### Minimum optical phonon frequency and density of states near the Fermi level of crystals that contain indium

The table below lists the minimum optical phonon frequency and density of states near the Fermi level of 15 crystals that contain indium, as calculated with PBEsol in the unnamed code. The mean atomic mass is not a result of the calculations but follows directly from the chemical formula.

```
crystal       structure  min. optical phonon at Γ (cm⁻¹)  mean atomic mass (u)  DOS within 0.2 eV of the Fermi level (states/eV per atom)
InBN2             P-3m1                          -552.45                  38.4                                                      0.233
In3Ni2            P-3m1                           111.17                  92.4                                                      0.350
InNiCu             I4mm                           152.06                  79.0                                                      0.482
InCuAu     half-Heusler                           116.41                 125.1                                                      0.395
InBSb2             P3m1                            26.28                  92.3                                                      0.260
Ti2InGe        P6_3/mmc                            69.13                  70.8                                                      0.625
InAu4             P-6m2                            18.09                 180.5                                                      0.287
LuAl2InO6        P4/mmm                          -369.22                  44.0                                                      0.099
Ti3InC            Pm-3m                           168.56                  54.1                                                      0.673
SrMg2ZnIn          I4mm                            83.90                  63.3                                                      0.610
TiIn3O6              R3                           107.92                  48.8                                                      0.320
InAu6Sn           P-6m2                            38.26                 176.9                                                      0.338
SrMg2InGe          I4mm                            85.69                  64.7                                                      0.277
InCuSe2             R3m                            35.20                  84.1                                                      0.129
InCu7             Fm-3m                            78.96                  70.0                                                      0.243
```

A higher density of states near the Fermi level is usually accompanied by a higher minimum optical phonon frequency in this table. Not every pair follows the trend. Ti2InGe, whose density of states near the Fermi level is higher than that of In3Ni2 (0.625 states/eV per atom versus 0.350 states/eV per atom), has a minimum optical phonon frequency of 69.13 cm⁻¹, which is lower than the 111.17 cm⁻¹ found for In3Ni2. The same irregularity appears in the comparison of InAu4 with InCu7, where InAu4 combines the higher density of states near the Fermi level (0.287 states/eV per atom, against 0.243 states/eV per atom) with a minimum optical phonon frequency that is lower (18.09 cm⁻¹, against 78.96 cm⁻¹). Among the crystals in the table, Ti3InC has the highest minimum optical phonon frequency, at 168.56 cm⁻¹, while InBN2 has the lowest, at -552.45 cm⁻¹.

A phonon frequency shown as negative in the table is in fact imaginary, and the occurrence of such a frequency means that this form of the structure is not stable. Not every crystal considered here is necessarily one that can be made, because calculations of this kind do not show this, and some exist only on paper.